## Drude plasma energy, density of states near the Fermi level and c-axis product of resistivity and mean free path of crystals that contain ruthenium

Calculations with r2SCAN, run in the unnamed code, provide the Drude plasma energy, density of states near the Fermi level and c-axis product of resistivity and mean free path of the 14 crystals that contain ruthenium listed below. All calculations start from geometries that had been relaxed with PBEsol. Unlike the other columns, the mean atomic mass is determined by the formula alone and was not calculated.

```
crystal,structure,Drude plasma energy (eV),DOS within 0.2 eV of the Fermi level (states/eV per atom),c-axis product of resistivity and mean free path (×10⁻¹⁶ Ω m²),mean atomic mass (u)
IrRu,P-3m1,8.19,0.8,5.67,146.6
TiTa2Ru3,P-3m1,5.03,1.0,7.74,118.8
Ta2NbRu3,P4/mmm,4.67,0.7,11.23,126.3
TiAl2Ru3,P-3m1,4.68,0.5,11.98,67.5
CuAg2Ru,P3m1,6.14,0.7,12.45,95.1
AlCuRu,I4mm,4.88,0.9,12.70,63.9
Ti2Ru3W,P4/mmm,4.82,0.6,14.84,97.1
Al4CuRu,I422,5.93,0.5,16.47,45.4
TiGaAgRu,I-4m2,4.67,0.6,16.52,81.6
RuWN,P4/nmm,5.94,0.7,18.00,99.6
TiAlAgRu,I-4m2,4.46,0.6,18.25,70.9
Ti2NbRu3,P4/mmm,4.09,0.5,26.21,82.0
CoRuSi2,P4/mmm,4.40,0.4,30.91,54.0
NbAlRu2,P4/mmm,3.96,0.3,36.55,80.5
```

- Of all the entries, NbAlRu2 shows the largest c-axis product of resistivity and mean free path (36.55 ×10⁻¹⁶ Ω m²) and IrRu the smallest (5.67 ×10⁻¹⁶ Ω m²).
- A higher density of states near the Fermi level is usually accompanied by a smaller c-axis product of resistivity and mean free path in this table.
- Not every pair follows the trend. RuWN, whose density of states near the Fermi level is higher than that of TiAl2Ru3 (0.7 states/eV per atom versus 0.5 states/eV per atom), has a c-axis product of resistivity and mean free path of 18.00 ×10⁻¹⁶ Ω m², which is larger than the 11.98 ×10⁻¹⁶ Ω m² found for TiAl2Ru3.
- Averaged over the 3 crystals that contain niobium, the c-axis product of resistivity and mean free path is 24.66 ×10⁻¹⁶ Ω m². For the remaining crystals the average is 15.05 ×10⁻¹⁶ Ω m².